### C-axis thermal expansion coefficient at 300 K and basal-plane lattice thermal conductivity at 300 K of crystals of space group P3m1

Calculations with PBEsol in VASP gave the c-axis thermal expansion coefficient at 300 K and basal-plane lattice thermal conductivity at 300 K of 14 crystals of space group P3m1. The table below shows the results.

```
crystal     c-axis thermal expansion coefficient at 300 K (×10⁻⁶/K)  basal-plane lattice thermal conductivity at 300 K (W/(m K))
YScInN3                                                         9.9                                                          9.6
ScAlGaN3                                                        9.5                                                         11.1
Zn2CdTeSe2                                                      4.8                                                          4.2
GaInP2                                                          4.2                                                         42.7
Zn2TeS                                                          4.2                                                         10.1
AlGa2N3                                                         3.6                                                        145.3
Al3As2P                                                         3.5                                                         52.6
Al2SbAs                                                         2.8                                                         32.0
Al2InN3                                                         2.6                                                         98.8
Al4AsP3                                                         2.5                                                         49.6
Cd2SeS                                                          2.4                                                          7.9
Al2SbP                                                          1.9                                                         29.4
MgZnSeS                                                         0.6                                                         11.1
YAlN2                                                          -0.9                                                         24.2
```

The basal-plane lattice thermal conductivity at 300 K ranges from 4.2 W/(m K) for Zn2CdTeSe2 to 145.3 W/(m K) for AlGa2N3. No clear link between the basal-plane lattice thermal conductivity at 300 K and the c-axis thermal expansion coefficient at 300 K appears in these data.